**Results for crystals of space group Cm that contain tin: band gaps**

Calculations with rev-vdW-DF2 in VASP gave the band gaps of the 7 crystals of space group Cm that contain tin listed here. The crystal structures had been relaxed with PBEsol before these calculations. Mean atomic masses were taken from the formulas and did not come from the calculations.

```
crystal       mean atomic mass (u)  band gap (eV)
Si5Sn3                        62.1          0.000
SiSnC8                        24.3          0.000
Ag2HgSnSe3S                  100.5          0.000
Ge4Sn2Te3Se3                  95.6          0.261
Na2HgSnSe3S                   79.3          0.299
Li2HgSnSe3S                   75.3          0.893
SiGeSnN4                      39.4          1.192
```

The band gap showed no clear dependence on mean atomic mass across the table.